# Band gaps of crystals that contain magnesium

The band gaps listed here for 9 crystals that contain magnesium are calculated values. We obtained them with r2SCAN0 in VASP. Before these calculations, all structures had been relaxed with PBEsol. The mean atomic mass in the table is not a result of the calculations. It follows directly from the formula.

| crystal | structure | band gap (eV) | mean atomic mass (u) |
|---|---|---|---|
| Mg2TeS | P3m1 | 3.400 | 52.1 |
| MgCrO4 | Cmcm | 4.665 | 23.4 |
| CaMg3H8 | Immm | 4.882 | 10.1 |
| MgCdGeSnO6 | R3 | 4.868 | 42.4 |
| MgCr4CdSe8 | F-43m | 2.191 | 69.7 |
| Mg3CdF8 | Pmmm | 8.357 | 28.1 |
| Mg2HgTe2S | P3m1 | 2.373 | 89.4 |
| MgCdO2 | P-4m2 | 3.514 | 42.2 |
| MgZn2CdO4 | P3m1 | 3.016 | 41.4 |

The band gap and the mean atomic mass mostly move in opposite directions: a larger band gap usually comes with a lower mean atomic mass. MgCdGeSnO6 and MgZn2CdO4 are an example where the tendency fails: the band gap of MgCdGeSnO6 is larger (4.868 eV against 3.016 eV), and still its mean atomic mass, 42.4 u, is higher than the 41.4 u found for MgZn2CdO4. CaMg3H8 (4.882 eV) and MgCdGeSnO6 (4.868 eV) are close in band gap, but their mean atomic masses differ clearly, at 10.1 u and 42.4 u.